Crystals that contain mercury: longitudinal speed of sound and transverse speed of sound

For 10 crystals that contain mercury, longitudinal speed of sound and transverse speed of sound were calculated with Stillinger-Weber using LAMMPS 22 Jul 2025. The results are listed below. The mean atomic mass is not a calculated result. It follows from the formula.

```
crystal         structure  mean atomic mass (u)  longitudinal speed of sound (km/s)  transverse speed of sound (km/s)
Hg4TeSe3             P3m1                145.86                               2.929                             1.431
ZnHg3Te2Se2            Pm                135.04                               3.058                             1.492
Hg5TeSe2S2           Imm2                135.26                               3.121                             1.508
Hg4TeSeS2            Amm2                134.13                               3.177                             1.538
Cd2Hg3Te4Se            C2                141.60                               3.062                             1.562
ZnCdHg2Te4             Cm                136.17                               3.119                             1.567
Zn2CdHg2Te5          Imm2                128.23                               3.218                             1.614
ZnCdHgTe3            P3m1                126.86                               3.274                             1.659
Cd3HgTe4            P-43m                131.03                               3.235                             1.696
ZnCd8Hg3Se10S2         P1                100.84                               3.893                             2.165
```

Of all entries, ZnCd8Hg3Se10S2 shows the highest transverse speed of sound and Hg4TeSe3 the lowest: 2.165 km/s against 1.431 km/s. Crystals with a higher transverse speed of sound mostly have a higher longitudinal speed of sound as well. Cd2Hg3Te4Se and Hg5TeSe2S2 run against this tendency. Cd2Hg3Te4Se has the higher transverse speed of sound, 1.562 km/s against 1.508 km/s, yet its longitudinal speed of sound is lower: 3.062 km/s against 3.121 km/s.